Calculated mean nearest-neighbour distance and lattice parameter b for crystals of space group Immm that contain selenium

Table of mean nearest-neighbour distance and lattice parameter b, calculated with PBEsol in GPAW, covering 16 crystals of space group Immm that contain selenium. The column of mean atomic mass was worked out from the formulae, not calculated.

\begin{tabular}{lrrr}
\hline
crystal & mean nearest-neighbour distance (Å) & b (Å) & mean atomic mass (u) \\
\hline
Zn2SnSe3 & 2.6579 & 5.59 & 81.06 \\
CrGe2Se3 & 2.6720 & 5.46 & 72.36 \\
Ge5Se3S2 & 2.7107 & 5.47 & 66.42 \\
Zn2HgSe3 & 2.6246 & 5.40 & 94.71 \\
Sn3SeS2 & 2.8734 & 5.81 & 83.20 \\
NbPSe & 2.5072 & 4.80 & 67.62 \\
Y3SeS2 & 2.7218 & 5.53 & 68.30 \\
Cd3Se2S & 2.7395 & 5.56 & 87.87 \\
PtGe2Se3 & 2.6455 & 5.42 & 96.21 \\
Cd2SnTeSe2 & 2.8395 & 5.96 & 104.85 \\
SnPb2TeSe2 & 3.0275 & 6.16 & 136.44 \\
GaIn3Te3Se & 2.9099 & 6.03 & 109.49 \\
Hg2SnTeSe2 & 2.8782 & 5.99 & 134.24 \\
Zn2PbSe3 & 2.6398 & 5.78 & 95.81 \\
Al3GaTe3Se & 2.7680 & 5.74 & 76.55 \\
Ge3Se2S & 2.7148 & 5.49 & 67.98 \\
\hline
\end{tabular}

SnPb2TeSe2 has the largest lattice parameter b, at 6.16 Å. NbPSe has the smallest, at 4.80 Å. Where the mean nearest-neighbour distance is larger, the lattice parameter b tends to be larger as well. The trend fails for Ge3Se2S and Zn2PbSe3. Although the mean nearest-neighbour distance of Ge3Se2S is larger (2.7148 Å, against 2.6398 Å), its lattice parameter b is smaller, at 5.49 Å against 5.78 Å. Taking only the 5 crystals that contain tellurium gives a mean lattice parameter b of 5.98 Å. All other entries give 5.48 Å.